## Mean nearest-neighbour distance and surface energy in a set of films that contain copper

For 14 films that contain copper, the table lists the mean nearest-neighbour distance and surface energy as computed with PET-OMat-S. I ran all calculations in UPET.

```
crystal         crystal structure    film  mean nearest-neighbour distance (Å)  surface energy (J/m²)
Cu2AsCl(11-20)               P3m1   5.0 Å                                 2.32                   0.16
CuSe2(100)                   Pnnm   9.9 Å                                 2.40                   0.39
Ca2Cu(010)                   Pnma   8.3 Å                                 2.77                   0.58
Cu2As(100)                 P4/nmm   7.5 Å                                 2.45                   0.81
MgAl2Cu(010)                 Cmcm   4.6 Å                                 2.53                   0.96
CuAg(11-20)                  P3m1   6.9 Å                                 2.55                   1.00
CoCuSn2(11-20)              P-3m1   8.0 Å                                 2.55                   1.06
Al4CuPt(100)                 I422   6.1 Å                                 2.51                   1.24
MgCu2O3(010)                 Pmmn  14.3 Å                                 1.96                   1.27
CoCuSi2(010)               Pmc2_1  11.3 Å                                 2.32                   1.46
AlNiCu(11-20)                P3m1   6.6 Å                                 2.41                   1.50
Al5Ni2Cu3(010)                 Cm   6.0 Å                                 2.44                   1.51
CoCu(11-20)               WC type  12.3 Å                                 2.42                   1.96
NiCu(11-20)                  R-3m   4.9 Å                                 2.42                   2.16
```

Sorting the crystals by mean nearest-neighbour distance reveals no clear pattern in the surface energy. A nearly identical mean nearest-neighbour distance (2.40 Å for CuSe2(100), 2.41 Å for AlNiCu(11-20)) does not imply a similar surface energy: the values are 0.39 J/m² and 1.50 J/m².